**Elastic constant C44, density and shear modulus of crystals that contain tin**

Using MACE with MACE-MPA-0, we computed the elastic constant C44, density and shear modulus of 10 crystals that contain tin. The table gives the values. We did not compute the mean atomic mass. It was obtained from the chemical formula.

```
crystal                C44 (GPa)  mean atomic mass (u)  density (g/cm³)  shear modulus (GPa)
SnS2 (I-42d)                13.9                    61             3.40                    8
Si5SnC6 (R3)               107.4                    28             4.01                  134
MgTiZnSnO6 (R3)             37.4                    35             5.16                   54
Ti2GeSnO6 (P4/mmm)          61.0                    38             5.29                   69
CdSnS2 (P4/mmm)             17.1                    74             5.36                   22
Sc2Sn2O7 (Fd-3m)            79.0                    40             5.48                   99
SnSb7 (R3m)                  5.6                   121             6.25                   10
MgAg4Sn (F-43m)             25.2                    96             7.74                   18
ScAuSn (half-Heusler)       38.9                   120             8.59                   35
AuSn2 (fluorite)            10.0                   145             9.16                   14
```

Of the crystals in the table, Si5SnC6 had the highest shear modulus (134 GPa) and SnS2 the lowest shear modulus (8 GPa). Crystals with a higher shear modulus mostly had a higher elastic constant C44 as well, though not in every case. The trend did not hold for MgTiZnSnO6 and ScAuSn: MgTiZnSnO6 had the higher shear modulus (54 GPa, against 35 GPa for ScAuSn), but its elastic constant C44, 37.4 GPa, was lower than that of ScAuSn, 38.9 GPa. The mean shear modulus was 74 GPa among the 3 crystals that contain oxygen and 34 GPa among the rest.